The data cover 16 crystals that contain tin. Their density and minimum optical phonon frequency were computed in VASP at the LDA level.

| crystal | density (g/cm³) | min. optical phonon at Γ (cm⁻¹) |
|---|---|---|
| Ni2PdSn (Heusler) | 10.8 | 162.0 |
| MnCoAgSn (F-43m) | 9.7 | 111.4 |
| TiSnPb2O6 (I4/m) | 9.0 | −74.8 |
| BaSn2PbO6 (P4/mmm) | 8.3 | −85.6 |
| InCuSn2 (P4/mmm) | 8.1 | −54.6 |
| Zr2SnPbO6 (Pmm2) | 7.2 | −93.7 |
| Ba2TiSnO6 (Amm2) | 6.8 | 102.9 |
| PbSnS2 (R-3m) | 6.7 | 54.9 |
| GeSnO4 (Cmmm) | 6.7 | 116.3 |
| BaCaSn2O6 (P4/mmm) | 6.4 | −134.9 |
| GeSn2C (P3m1) | 6.2 | 41.8 |
| SnSe2 (CdI2 type) | 6.2 | 127.6 |
| Sr2ZrSnO6 (P4/mmm) | 6.0 | −163.3 |
| SnO2 (P3_121) | 5.7 | 106.3 |
| BeSnAs2 (R3m) | 5.3 | 57.0 |
| SiSn (P3m1) | 4.6 | 39.7 |

The density and the minimum optical phonon frequency show no clear relation in this table. Negative entries in the phonon table denote imaginary frequencies. An imaginary frequency shows that the structure is not stable in this form.